## Point defects in crystals that contain sulfur: gap between filled and empty levels and maximum atomic spin moment

The table below lists the gap between filled and empty levels and maximum atomic spin moment of 17 point defects in crystals that contain sulfur. All values were calculated with HSEsol using VASP. These calculations start from structures that had been relaxed with r2SCAN, not with the method used for the values themselves.

```json
[
  {"crystal": "MoS2", "crystal structure": "–", "defect": "7.14% Cl, sheet", "gap between filled and empty levels (eV)": 0.00, "max. spin moment of an atom (μB)": 0.36},
  {"crystal": "SnS2", "crystal structure": "–", "defect": "Sb-doped, sheet, cell of 36 atoms", "gap between filled and empty levels (eV)": 0.48, "max. spin moment of an atom (μB)": 0.23},
  {"crystal": "CaSO4", "crystal structure": "Cmcm", "defect": "Ca vacancy, cell of 47 atoms", "gap between filled and empty levels (eV)": 0.09, "max. spin moment of an atom (μB)": 0.26},
  {"crystal": "In2S3", "crystal structure": "R-3c", "defect": "As-doped, cell of 30 atoms", "gap between filled and empty levels (eV)": 0.50, "max. spin moment of an atom (μB)": 0.32},
  {"crystal": "CdHgSeS", "crystal structure": "R3m", "defect": "Cd vacancy, cell of 27 atoms", "gap between filled and empty levels (eV)": 0.04, "max. spin moment of an atom (μB)": 0.22},
  {"crystal": "BiSbS3", "crystal structure": "–", "defect": "Pb-doped, sheet, cell of 20 atoms", "gap between filled and empty levels (eV)": 0.00, "max. spin moment of an atom (μB)": 0.10},
  {"crystal": "TlBS3", "crystal structure": "P2_1/c", "defect": "12.5% Si", "gap between filled and empty levels (eV)": 0.99, "max. spin moment of an atom (μB)": 0.19},
  {"crystal": "PbS", "crystal structure": "rock salt", "defect": "S-on-Pb antisite, cell of 32 atoms", "gap between filled and empty levels (eV)": 0.35, "max. spin moment of an atom (μB)": 0.62},
  {"crystal": "Cr2CdS4", "crystal structure": "spinel", "defect": "12.5% P", "gap between filled and empty levels (eV)": 0.00, "max. spin moment of an atom (μB)": 3.13},
  {"crystal": "Mg4ZnHgSe2S4", "crystal structure": "Cm", "defect": "Bi-doped, cell of 24 atoms", "gap between filled and empty levels (eV)": 0.71, "max. spin moment of an atom (μB)": 0.49},
  {"crystal": "InAgS2", "crystal structure": "I-42d", "defect": "In-on-Ag antisite, cell of 32 atoms", "gap between filled and empty levels (eV)": 0.16, "max. spin moment of an atom (μB)": 0.00},
  {"crystal": "ZrSeS", "crystal structure": "–", "defect": "Se vacancy, sheet, cell of 35 atoms", "gap between filled and empty levels (eV)": 0.15, "max. spin moment of an atom (μB)": 0.00},
  {"crystal": "Mg2SeS", "crystal structure": "P3m1", "defect": "As-doped, cell of 32 atoms", "gap between filled and empty levels (eV)": 0.92, "max. spin moment of an atom (μB)": 0.33},
  {"crystal": "Rb4MoS4", "crystal structure": "P-43m", "defect": "S vacancy, cell of 35 atoms", "gap between filled and empty levels (eV)": 0.92, "max. spin moment of an atom (μB)": 1.96},
  {"crystal": "Li3NbS4", "crystal structure": "P-43m", "defect": "25% As", "gap between filled and empty levels (eV)": 0.00, "max. spin moment of an atom (μB)": 0.33},
  {"crystal": "W2Mo2Se3S5", "crystal structure": "–", "defect": "11.1% I, sheet", "gap between filled and empty levels (eV)": 1.12, "max. spin moment of an atom (μB)": 0.78},
  {"crystal": "ZrPtSe2S2", "crystal structure": "–", "defect": "8.33% I, sheet", "gap between filled and empty levels (eV)": 0.83, "max. spin moment of an atom (μB)": 0.27}
]
```

For these crystals the maximum atomic spin moment does not follow the gap between filled and empty levels in any clear way.